## Computed volume per atom, density and minimum optical phonon frequency across crystals that contain nitrogen

Here are calculated values for 10 crystals that contain nitrogen, covering volume per atom, density and minimum optical phonon frequency, obtained with PET-OMat-S+D3(BJ) using UPET. The mean atomic mass is included for reference and follows from the formula, not from any calculation.

| crystal | volume per atom (Å³) | mean atomic mass (u) | density (g/cm³) | min. optical phonon at Γ (cm⁻¹) |
|---|---|---|---|---|
| B4PN3 (Imm2) | 10.6 | 15 | 2.3 | -130.43 |
| C8NCl4 (P-1) | 16.0 | 19 | 2.0 | 36.15 |
| B5SbN6 (Amm2) | 10.3 | 22 | 3.5 | -347.63 |
| AlGaB2N4 (Cm) | 8.3 | 22 | 4.4 | 188.50 |
| YSc2Al3N6 (Cm) | 10.5 | 29 | 4.5 | 71.72 |
| AlAsN2 (P3m1) | 13.5 | 32 | 4.0 | 100.39 |
| AlIn2N3 (P-3m1) | 11.2 | 50 | 7.4 | 112.41 |
| YGa2InN4 (Pmm2) | 11.6 | 50 | 7.1 | -232.24 |
| GeSn2N4 (Pm) | 14.9 | 52 | 5.8 | -157.31 |
| Hg2BrN (R3m) | 24.1 | 124 | 8.5 | 16.05 |

There is no obvious connection between the volume per atom and the minimum optical phonon frequency across these crystals. B5SbN6 and YSc2Al3N6 have nearly the same volume per atom (10.3 Å³ and 10.5 Å³), yet their minimum optical phonon frequency differs clearly, at -347.63 cm⁻¹ and 71.72 cm⁻¹.

The phonon frequencies are given with a sign convention in which imaginary values appear as negative numbers. If you see one, the structure is not stable in the form shown.